# Calculated density and volume per atom of crystals that contain boron

For 15 crystals that contain boron, the density and volume per atom were calculated with PET-OMat-S using UPET 0.3.1. The results are given below. The mean atomic mass in the table is taken from the chemical formula, not from the calculations.

```
crystal      structure  density (g/cm³)  volume per atom (Å³)  mean atomic mass (u)
B4PN3               Cm             3.31                  7.30                    15
AlBN2           P4/mmm             3.82                  7.15                    16
HfB12            Fm-3m             5.10                  7.72                    24
InB4PN4            R3m             4.69                  8.68                    25
AlB3As2N2          R3m             4.40                 11.20                    30
Sc4InBN6          P3m1             3.95                 13.64                    32
AlBSbN            Pmm2             4.79                 15.05                    43
LuFe2B2C        I4/mmm             8.24                 10.76                    53
GaBAs2            R-3m             6.01                 15.92                    58
Y3Ni13B2        P6/mmm             7.61                 12.74                    58
In2B2SbAsN2        R3m             6.00                 16.47                    59
AlBSb2             R3m             4.83                 24.16                    70
FeWB              Fmmm            12.55                 11.05                    83
NaAuB2Te4         I422             6.65                 23.46                    94
Pt2B              Pnnm            16.67                 13.31                   134
```

Of the crystals listed, AlBSb2 has the largest volume per atom (24.16 Å³) and AlBN2 the smallest volume per atom (7.15 Å³). The volume per atom and the mean atomic mass generally rise together across the table.

AlBSbN and FeWB run against this tendency: AlBSbN has the larger volume per atom (15.05 Å³ against 11.05 Å³), yet its mean atomic mass is lower (43 u against 83 u). The volume per atom of AlB3As2N2 (11.20 Å³) is close to that of FeWB (11.05 Å³), whereas the mean atomic mass differs markedly, at 30 u and 83 u. The 3 crystals that contain antimony have a mean volume per atom of 18.56 Å³, the others one of 11.91 Å³.

It is not clear from such calculations that all of these crystals can be made, and some of them are purely hypothetical.